**Crystals of three elements compared by formation energy, Young's modulus and elastic constant C12**

Using PBEsol in VASP, we computed the formation energy, Young's modulus and elastic constant C12 of 10 crystals of three elements. The table summarizes what came out.

```
crystal	structure	formation energy (eV/atom)	Young's modulus (GPa)	C12 (GPa)
Al5As4P	I-4	-0.461	103.18	47.7
Mg3TeSe2	P-3m1	-1.093	97.03	32.9
V6CN2	P-31m	-0.949	361.75	185.3
LiAlF4	P-43m	-3.263	42.16	43.8
YZr3B8	P6/mmm	-0.962	508.46	47.1
Al5Ni4Pt	P4/mmm	-0.731	182.88	149.1
CdSn3S4	Pm-3m	-0.459	74.00	24.6
K2CuBr4	P4/mmm	-1.236	16.80	4.2
ZrNi4Cu	F-43m	-0.380	240.97	145.8
NbMnC2	P6_3/mmc	-0.037	436.00	230.2
```

The elastic constant C12 spans a range from 4.2 GPa for K2CuBr4 up to 230.2 GPa for NbMnC2. The table shows a positive tendency between elastic constant C12 and Young's modulus. A higher elastic constant C12 mostly comes with a higher Young's modulus. A counterexample: Al5Ni4Pt (elastic constant C12 149.1 GPa, Young's modulus 182.88 GPa) and YZr3B8 (elastic constant C12 47.1 GPa, Young's modulus 508.46 GPa). The elastic constant C12 of Al5Ni4Pt is higher, yet its Young's modulus is lower. Al5As4P and YZr3B8 are close in elastic constant C12, at 47.7 GPa and 47.1 GPa, while their Young's modulus differs noticeably: 103.18 GPa for Al5As4P, 508.46 GPa for YZr3B8.